For 7 crystals of space group Pm-3m the calculated Debye temperature, Poisson's ratio and longitudinal speed of sound are given below. The calculations used PET-MAD-S 1.6 and were run in UPET. The mean atomic mass column comes from the formulas, not from the calculations.

```
crystal   elastic Debye temperature (K)  mean atomic mass (u)  Poisson's ratio  longitudinal speed of sound (km/s)
Sc3HfN4                           754.7                    46            0.181                               8.281
Na4BrF3                           348.5                    29            0.253                               4.690
Ca3SnSe4                          303.7                    69            0.247                               4.730
Ca3PI3                            247.6                    76            0.227                               4.077
Zn3SnTe4                          247.3                   103            0.252                               3.832
CaSn3Se4                          245.6                    89            0.277                               4.009
Sb                                208.6                   122            0.290                               3.553
```

Sc3HfN4 has the highest Debye temperature here, at 754.7 K, and Sb the lowest, at 208.6 K. Broadly, a higher longitudinal speed of sound comes with a higher Debye temperature in this table, although the pattern is not strict. Ca3SnSe4 and Na4BrF3 go against this tendency. Ca3SnSe4 has the higher longitudinal speed of sound (4.730 km/s against 4.690 km/s), yet its Debye temperature is lower (303.7 K against 348.5 K).